## Longitudinal speed of sound, Poisson's ratio and shear modulus for a set of crystals of space group P1 that contain sulfur

For 8 crystals of space group P1 that contain sulfur, the longitudinal speed of sound, Poisson's ratio and shear modulus were calculated with SevenNet at the SevenNet-0 level and are given in the table. The column of mean atomic mass is derived from the formula of each crystal rather than calculated.

| crystal | mean atomic mass (u) | longitudinal speed of sound (km/s) | Poisson's ratio | shear modulus (GPa) |
|---|---|---|---|---|
| Li3AlGa2SO5 | 24.94 | 6.328 | 0.331 | 41.3 |
| Li4Mg2Sn2SeS7 | 38.57 | 4.327 | 0.307 | 14.3 |
| ZnCd2HgS4 | 77.38 | 3.841 | 0.358 | 16.8 |
| Si2GeSn3S12 | 48.31 | 3.394 | 0.278 | 11.1 |
| Cd4TeSeS2 | 90.04 | 3.361 | 0.372 | 11.7 |
| Al3GaTe2Se2S2 | 62.79 | 3.191 | 0.224 | 13.3 |
| Li2SeC2SN2 | 22.12 | 3.143 | 0.359 | 3.5 |
| AlGa3Te2Se2S2 | 71.34 | 2.930 | 0.233 | 12.3 |

The shear modulus ranges from 3.5 GPa for Li2SeC2SN2 to 41.3 GPa for Li3AlGa2SO5. The longitudinal speed of sound and the shear modulus tend to increase together: crystals with a higher longitudinal speed of sound mostly have a higher shear modulus. Si2GeSn3S12 has a higher longitudinal speed of sound than Al3GaTe2Se2S2 (3.394 km/s against 3.191 km/s), but its shear modulus is lower (11.1 GPa against 13.3 GPa). Averaged over the 5 crystals that contain selenium, the shear modulus is 11.0 GPa, compared with 23.1 GPa for the remaining crystals.